Computed density of states near the Fermi level and defect formation energy of magnesium vacancies

Calculated here with PBEsol in Quantum ESPRESSO: density of states near the Fermi level and defect formation energy of 9 magnesium vacancies, one row per crystal.

| crystal | crystal structure | defect | DOS within 0.4 eV of the Fermi level (states/eV per atom) | defect formation energy (eV) |
|---|---|---|---|---|
| Mg | hcp | Mg vacancy, cell of 35 atoms | 0.410 | 0.892 |
| CaLi4MgSi2 | R3m | Mg vacancy, cell of 31 atoms | 0.268 | 0.222 |
| Sr4LiMg | I422 | Mg vacancy, cell of 23 atoms | 1.167 | 0.507 |
| MgAl2 | cubic Laves | Mg vacancy, cell of 47 atoms | 0.436 | 1.344 |
| Mg2Au3 | P-3m1 | Mg vacancy, cell of 29 atoms | 0.310 | 1.951 |
| Mg14SiSb | P-6m2 | Mg vacancy (next to 12 Mg), cell of 31 atoms | 0.396 | 0.942 |
| MgSnSb2 | R3m | Mg vacancy, cell of 27 atoms | 0.347 | 1.678 |
| Y2MgGe2 | P4/mbm | Mg vacancy, cell of 29 atoms | 0.410 | 1.983 |
| Ba2Mg | I4/mcm | Mg vacancy, cell of 23 atoms | 1.548 | 0.413 |

Knowing the density of states near the Fermi level of a crystal here says little about its defect formation energy. The highest density of states near the Fermi level in the table belongs to the Mg vacancy in Ba2Mg (1.548 states/eV per atom), the lowest density of states near the Fermi level to the Mg vacancy in CaLi4MgSi2 (0.268 states/eV per atom).

Defect energies are for neutral defects, with atoms exchanged with the pure elements.